## Calculated band gap and density for crystals of space group R3

This brief collects calculated values of band gap and density for 15 crystals of space group R3. All calculations were done with PBEsol in VASP 6.6.1. Band gaps calculated with PBEsol are usually smaller than measured ones.

| crystal | band gap (eV) | density (g/cm³) |
|---|---|---|
| Hf2ZnHgO6 | 1.65 | 9.63 |
| GaAu4Sn | 0.00 | 14.59 |
| Ni8Si7Ge | 0.00 | 6.75 |
| K2NbBiO6 | 1.30 | 4.89 |
| Al3Pd4Ge | 0.00 | 8.33 |
| CsHgAs3O6 | 1.51 | 4.95 |
| Ga5InAs6 | 0.17 | 5.37 |
| K6NbAsSe8 | 1.33 | 3.47 |
| BaScAlB2O7 | 4.58 | 2.96 |
| MgZr2ZnO6 | 4.33 | 5.31 |
| MnFeCo6Si8 | 0.00 | 6.69 |
| MnNiO3 | 0.36 | 5.88 |
| VFeSb2O6 | 0.00 | 6.01 |
| NbMn2FeO6 | 0.00 | 5.69 |
| LaYSc2O6 | 4.10 | 4.81 |

The density ranges from 2.96 g/cm³ for BaScAlB2O7 to 14.59 g/cm³ for GaAu4Sn. Crystals with a higher density tend to have a smaller band gap.

The trend does not hold for Hf2ZnHgO6 and NbMn2FeO6. Although Hf2ZnHgO6 has a higher density (9.63 g/cm³ versus 5.69 g/cm³), its band gap is larger, at 1.65 eV compared with 0.00 eV. MgZr2ZnO6 and K6NbAsSe8 likewise depart from the pattern. The density is higher for MgZr2ZnO6 (5.31 g/cm³) than for K6NbAsSe8 (3.47 g/cm³), whereas the band gap is larger for MgZr2ZnO6 (4.33 eV) than for K6NbAsSe8 (1.33 eV). Compare Ga5InAs6 (density 5.37 g/cm³, band gap 0.17 eV) with MgZr2ZnO6 (density 5.31 g/cm³, band gap 4.33 eV): the first property is nearly equal, the second is not.